I ran PBE calculations in VASP for 11 crystals of four elements. The table gives their volume per atom, net spin moment per atom and formation energy.

\begin{tabular}{lrrrr}
\hline
crystal & structure & volume per atom (Å³) & net moment per atom (μB) & formation energy (eV/atom) \\
\hline
EuSnAsN & P3m1 & 22.9 & 1.76 & -0.001 \\
Rb3Cr2HgGe2 & Pmmn & 37.4 & 1.09 & 0.395 \\
NaFe4BiO8 & R3m & 11.8 & 1.00 & -1.162 \\
Sr2MnFeO6 & Fm-3m & 11.5 & 0.69 & -2.112 \\
SrCaMn2O6 & P4/mmm & 11.0 & 0.60 & -2.241 \\
MnCoBiSb3 & Pm & 22.1 & 0.36 & -0.016 \\
HfTiCoSi2 & I-4m2 & 15.2 & 0.25 & -0.547 \\
ZrTiNbO6 & P3m1 & 10.4 & 0.11 & -2.844 \\
AlNi12SiGe2 & I4/mmm & 11.3 & 0.03 & -0.368 \\
Ba2ZnCoP3 & C2/m & 23.2 & 0.00 & -0.685 \\
ScIn2Fe4Ag2 & P6\_3/mmc & 17.5 & 0.00 & 0.207 \\
\hline
\end{tabular}

The volume per atom of Rb3Cr2HgGe2 is the largest here, 37.4 Å³. The volume per atom of ZrTiNbO6 is the smallest, 10.4 Å³. Crystals with a higher formation energy mostly have a larger volume per atom as well. It is a tendency, not a strict rule. Compare ScIn2Fe4Ag2 with Ba2ZnCoP3. ScIn2Fe4Ag2 has the higher formation energy of the two, 0.207 eV/atom against -0.685 eV/atom. Its volume per atom is still smaller, 17.5 Å³ against 23.2 Å³.